## Electron affinity and minimum direct gap of films that contain sodium

Using the unnamed code and r2SCAN, the electron affinity and minimum direct gap were calculated for 18 films that contain sodium. The results are tabulated below.

| crystal | crystal structure | film | electron affinity (eV) | minimum direct gap (eV) |
|---|---|---|---|---|
| NaCdSb(010) | Pnma | 7.1 Å | 3.545 | 0.783 |
| NaSnP(11-20) | P6_3mc | 7.9 Å | 2.607 | 1.199 |
| NaBiO3(11-20) | R-3 | 5.6 Å | 5.458 | 1.448 |
| Na2HfZnO4(010) | C2/m | 4.7 Å | 2.489 | 1.696 |
| Na2In3AgS6(010) | C2/m | 17.0 Å | 3.538 | 1.714 |
| Na4MgTe2Cl2(100) | I4/mmm | 11.8 Å | 2.355 | 2.571 |
| NaIO4(001) | I4_1/a | 11.4 Å | 5.858 | 2.817 |
| NaBiS2(11-20) | R-3m | 4.0 Å | 2.425 | 2.872 |
| NaNbO3(11-20) | R3c | 11.0 Å | 3.742 | 3.058 |
| NaHO(010) | P2_1/m | 5.1 Å | 1.361 | 3.095 |
| NaH(110) | rock salt | 11.9 Å | 0.905 | 4.154 |
| NaAlO2(11-20) | R-3m | 5.7 Å | 1.467 | 4.454 |
| NaTaO3(11-20) | R3c | 5.5 Å | 1.705 | 4.481 |
| K3Na2Cl5(110) | – | 11 Å, Na at the surface | 1.929 | 4.680 |
| NaLiCl2(11-20) | R-3m | 9.4 Å | 1.238 | 5.448 |
| K2NaAlF6(110) | Fm-3m | 5.7 Å | 1.413 | 6.335 |
| NaMgF3(001) | Pnma | 10.7 Å | 1.559 | 6.855 |
| ThNa2F6(10-10) | P-62m | 15.6 Å | 1.094 | 7.223 |

In general, the electron affinity falls as the minimum direct gap rises, though not in every case. NaMgF3(001) and NaH(110) run counter to this tendency. NaMgF3(001) has the larger minimum direct gap of the two, 6.855 eV against 4.154 eV, but a larger electron affinity, 1.559 eV against 0.905 eV. The largest minimum direct gap in the table belongs to ThNa2F6(10-10) (7.223 eV), and the smallest to NaCdSb(010) (0.783 eV). For NaIO4(001) the minimum direct gap is 2.817 eV and the electron affinity 5.858 eV. For NaBiS2(11-20) the values are 2.872 eV and 2.425 eV, so only the electron affinity differs appreciably. The 3 crystals that contain fluorine have a mean minimum direct gap of 6.804 eV, compared with 2.965 eV for the others.